# Calculated gap between filled and empty levels and defect formation energy for point defects in crystals that contain oxygen

Calculated values of the gap between filled and empty levels and defect formation energy for 13 point defects in crystals that contain oxygen are collected in the table. The calculations used PBE+D3(BJ) in GPAW.

| crystal | crystal structure | defect | gap between filled and empty levels (eV) | defect formation energy (eV) |
|---|---|---|---|---|
| MgSn2O3 | P2_1/m | Mg-on-Sn antisite (site 1 of 2), cell of 24 atoms | 1.5 | -1.89 |
| ZnAl2SiO6 | P-3m1 | Si-on-Zn antisite, cell of 40 atoms | 0.0 | 0.33 |
| HgO | P3_221 | O vacancy, −0.75% biaxial strain in the (0001) plane, cell of 23 atoms | 1.5 | 0.47 |
| V2O5 | P2_1/m | O interstitial, cell of 29 atoms | 0.6 | 1.05 |
| CdH2O2 | P-3m1 | Cd interstitial, +1% biaxial strain in the (0001) plane, cell of 46 atoms | 1.3 | 2.03 |
| MgAl2SiO6 | P-3m1 | Mg-on-Al antisite, cell of 40 atoms | 0.0 | 2.80 |
| NaBH8O7 | P-1 | H vacancy (site 2 of 8), cell of 33 atoms | 0.6 | 2.99 |
| Sb2Te2O | C2/m | O vacancy, cell of 29 atoms | 0.0 | 3.16 |
| MgSn3O4 | P2_1/m | O vacancy (site 1 of 4), cell of 31 atoms | 0.4 | 3.86 |
| ZnSn3O4 | Pmm2 | O vacancy (next to 4 Sn), cell of 31 atoms | 0.3 | 4.02 |
| WMoO4 | P-6m2 | O vacancy (next to 3 Mo), cell of 23 atoms | 0.1 | 4.46 |
| Mg4H2O5 | P-3m1 | O vacancy (site 3 of 3), cell of 43 atoms | 1.8 | 6.88 |
| Ge2CO2 | I-4m2 | Ge vacancy, cell of 24 atoms | 0.1 | 8.04 |

The defect formation energy and the gap between filled and empty levels show no clear relation in this table. Of all the crystals listed, the Ge vacancy in Ge2CO2 has the highest defect formation energy (8.04 eV) and the Mg-on-Sn antisite in MgSn2O3 the lowest (-1.89 eV).